**Calculated outward shift of the neighbours and density of states near the Fermi level for point defects in crystals that contain hafnium**

VASP was used to calculate outward shift of the neighbours and density of states near the Fermi level at the PBEsol level for 9 point defects in crystals that contain hafnium, and the table reports the values obtained.

| crystal | crystal structure | defect | mean outward shift of neighbours (Å) | DOS within 0.4 eV of the Fermi level (states/eV per atom) |
|---|---|---|---|---|
| HfAlNi | P-62m | Ni vacancy (6-fold site), cell of 26 atoms | -0.19 | 0.53 |
| ZrHf2CN2 | P3m1 | Hf-on-Zr antisite, cell of 24 atoms | -0.02 | 0.28 |
| ZrHfCN | R-3m | Hf-on-Zr antisite, cell of 32 atoms | -0.02 | 0.23 |
| Hf4C3N | R-3m | N-on-C antisite (site 1 of 2), cell of 32 atoms | 0.01 | 0.18 |
| Hf2CN | R-3m | N-on-C antisite, cell of 28 atoms | 0.01 | 0.22 |
| ZrHf | R-3m | Hf vacancy, cell of 31 atoms | 0.01 | 1.40 |
| Zr2HfN3 | Cmcm | Zr-on-Hf antisite, cell of 24 atoms | 0.03 | 0.31 |
| Hf3Ti4TaSi8 | Pm | Hf-on-Ti antisite (site 3 of 4), cell of 32 atoms | 0.04 | 0.38 |
| Hf2TiSi6 | C222 | Si-on-Ti antisite, cell of 36 atoms | 0.13 | 0.36 |

The largest value of density of states near the Fermi level is found for the Hf vacancy in ZrHf, the smallest for the N-on-C antisite in Hf4C3N. The two values are 1.40 states/eV per atom and 0.18 states/eV per atom. Density of states near the Fermi level and outward shift of the neighbours do not follow each other in any evident way here. For the subset of 5 crystals that contain nitrogen, the average density of states near the Fermi level is 0.24 states/eV per atom. The complementary subset averages 0.67 states/eV per atom.